For 17 crystals that contain sodium we calculated the formation energy, volume per atom, minimum direct gap and density with PBEsol, using Quantum ESPRESSO. The results are collected in the table below.

```
crystal            formation energy (eV/atom)  volume per atom (Å³)  minimum direct gap (eV)  density (g/cm³)
NaBH4 (Cmcm)                           -0.320                  9.69                    6.327             1.08
NaAsF6 (R-3)                           -2.342                 14.89                    5.120             2.95
NaN3 (C2/m)                            -0.177                 14.50                    4.344             1.86
Na3VO4 (I-42m)                         -2.167                 14.92                    4.074             2.56
NaLaMoO5 (P4/nmm)                      -2.507                 15.71                    3.114             4.46
Na2ScInF6 (Fm-3m)                      -2.815                 17.94                    2.433             2.96
Na2Be3S4 (P-6m2)                       -0.951                 19.85                    2.329             1.87
Na3AsS3 (R3c)                          -0.850                 21.65                    2.289             2.63
KNaNb2O6 (R3)                          -2.589                 12.57                    2.237             4.54
NaSbSeO (R3m)                          -0.882                 19.10                    1.755             5.21
Na2YS2F (Cmmm)                         -1.976                 21.44                    1.666             2.81
Na2NbBiO6 (R-3)                        -1.821                 12.49                    1.553             5.90
NaCuO (I4/mmm)                         -0.981                 14.96                    1.431             3.79
RbNaO (P4/nmm)                         -0.848                 22.32                    0.984             3.09
Ba2NaClO6 (Fm-3m)                      -1.381                 12.92                    0.943             5.51
NaCu3S2 (C2/m)                         -0.437                 15.80                    0.358             4.87
NaLiHgTe2 (P-4m2)                      -0.502                 30.20                    0.297             5.34
```

The table shows an inverse tendency between minimum direct gap and density. A larger minimum direct gap mostly comes with a lower density. A counterexample: NaLaMoO5 (minimum direct gap 3.114 eV, density 4.46 g/cm³) and Na2YS2F (minimum direct gap 1.666 eV, density 2.81 g/cm³). The minimum direct gap of NaLaMoO5 is larger, yet its density is higher. Of the crystals listed, NaBH4 has the largest minimum direct gap (6.327 eV) and NaLiHgTe2 has the smallest minimum direct gap (0.297 eV).